The table below lists the maximum atomic spin moment and mean nearest-neighbour distance of 11 crystals that contain selenium, all calculated with r2SCAN in VASP 6.6.1.

| crystal | max. spin moment of an atom (μB) | mean nearest-neighbour distance (Å) |
|---|---|---|
| MnGeSb2TeSe4 (Cm) | 4.42 | 2.626 |
| HoSe (rock salt) | 3.57 | 2.885 |
| Mn2SeSO8 (Amm2) | 4.58 | 1.650 |
| CrCo2Se4 (C2/m) | 3.29 | 2.419 |
| MnCdSe2 (P-3m1) | 4.44 | 2.767 |
| MgVSe2 (C2/m) | 2.60 | 2.686 |
| Sr2CuSeO6 (I4/m) | 0.64 | 1.990 |
| Ta4FeTe4Se4 (F-43m) | 3.39 | 2.550 |
| CaMn2Se3 (P-3m1) | 4.49 | 2.774 |
| Zr2V2SeS7 (Cm) | 1.26 | 2.400 |
| Mn4Hg2TeSe5 (P3m1) | 4.50 | 2.603 |

The maximum atomic spin moment is largest for Mn2SeSO8, at 4.58 μB, and smallest for Sr2CuSeO6, at 0.64 μB. For these crystals, the maximum atomic spin moment does not rise or fall in any regular way with the mean nearest-neighbour distance. The mean maximum atomic spin moment is 4.49 μB for the 5 crystals that contain manganese and 2.46 μB for all the others. CrCo2Se4 and Zr2V2SeS7 have nearly the same mean nearest-neighbour distance, 2.419 Å and 2.400 Å, but clearly different maximum atomic spin moments: 3.29 μB and 1.26 μB.